Films with (001) faces: surface energy and mean nearest-neighbour distance

We calculated the surface energy and mean nearest-neighbour distance of 8 films with (001) faces. The method was SevenNet-l3i5, and the program was SevenNet 0.13.0.

| crystal | crystal structure | film | surface energy (J/m²) | mean nearest-neighbour distance (Å) |
|---|---|---|---|---|
| RbF(001) | rock salt | 14.4 Å | 0.16 | 2.8367 |
| BaO(001) | rock salt | 5.5 Å | 0.24 | 2.5035 |
| Sn(001) | P6/mmm | 4.9 Å | 0.25 | 3.0435 |
| NiRuSiGe(001) | P2_1 | 9.5 Å | 1.23 | 2.3540 |
| ZrO2(001) | P4_2/mnm | 6.5 Å | 1.28 | 1.9767 |
| RhO2(001) | rutile | 9.3 Å | 1.58 | 1.9118 |
| FeCoNi(001) | P2/m | 6.1 Å | 1.88 | 2.4477 |
| HfO2(001) | rutile | 8.0 Å | 1.91 | 2.0016 |

In this table, the mean nearest-neighbour distance mostly falls as the surface energy rises. A few crystals may depart from this. Compare FeCoNi(001) with ZrO2(001). The surface energy is 1.88 J/m² for FeCoNi(001) and 1.28 J/m² for ZrO2(001). The mean nearest-neighbour distance, however, is 2.4477 Å for FeCoNi(001) and 1.9767 Å for ZrO2(001), so that of FeCoNi(001) is larger. Of all crystals listed, Sn(001) has the largest mean nearest-neighbour distance (3.0435 Å). RhO2(001) has the smallest mean nearest-neighbour distance (1.9118 Å).